## Calculated net spin moment per atom and formation energy for crystals that contain gadolinium

We report the net spin moment per atom and formation energy of 11 crystals that contain gadolinium. Each value was calculated with PBE+U, as implemented in VASP.

| crystal | structure | net moment per atom (μB) | formation energy (eV/atom) |
|---|---|---|---|
| Gd5CdPd2 | I4/mcm | 4.802 | -0.489 |
| Gd3GaCo3 | Cmcm | 2.918 | -0.284 |
| GdAgCl4 | Pbcn | 1.167 | -2.070 |
| Sr3Gd2Mg2Sb6 | Pbam | 1.083 | -0.821 |
| Ba2GdInTe5 | Cmc2_1 | 0.778 | -1.548 |
| Gd2Co17C3 | R-3m | 0.267 | -0.027 |
| Gd4Ga12Ir | Im-3m | 0.000 | -0.587 |
| Gd2Zn3Be3Sb3 | P-62m | 0.000 | -0.159 |
| Gd3Pd2Pt5As4 | C2/m | 0.000 | -0.876 |
| GdZnAs | P2_1/m | 0.000 | -0.692 |
| GdSBr | P2_1/c | 0.000 | -2.323 |

The formation energy spans from -2.323 eV/atom for GdSBr to -0.027 eV/atom for Gd2Co17C3. Across these crystals, the formation energy does not follow the net spin moment per atom in any clear way.